### Elastic constant C11 and density of crystals that contain zinc

The table holds 15 crystals that contain zinc. It lists their elastic constant C11 and density. UPET 0.3.1 was used to compute these with PET-MAD-S 1.6.

| crystal | C11 (GPa) | density (g/cm³) |
|---|---|---|
| LuZn3As2P (P-6m2) | 92 | 5.3 |
| ZnHgSe2 (P6_3mc) | 75 | 6.8 |
| ZnSnAs2 (I-42d) | 86 | 5.5 |
| Mg3Zn3SeS5 (P3m1) | 100 | 3.3 |
| Li2ZnAl (Heusler) | 42 | 3.0 |
| MgZn2SeS2 (P3m1) | 108 | 3.8 |
| MgZn2CdSe2S2 (P-42m) | 78 | 4.4 |
| HfZnP2 (R3m) | 111 | 5.6 |
| ZnAg (CsCl type) | 91 | 9.2 |
| ZnBeSn2As4 (I-4) | 95 | 5.3 |
| ZnGeO3 (R-3) | 376 | 6.3 |
| ZnSiN2 (R-3m) | 541 | 5.9 |
| ZnCdPb2As4 (I-4) | 72 | 6.6 |
| Zn2Cd2HgSe5 (P3m1) | 74 | 6.0 |
| Zn4CdTeSe4 (R3m) | 89 | 5.4 |

There is no clear trend of the density with the elastic constant C11 in this table. LuZn3As2P has an elastic constant C11 of 92 GPa, and ZnAg one of 91 GPa. These are nearly equal. The density is 5.3 g/cm³ for LuZn3As2P but 9.2 g/cm³ for ZnAg. ZnSiN2 has the highest elastic constant C11 in the table, at 541 GPa. Li2ZnAl has the lowest, at 42 GPa.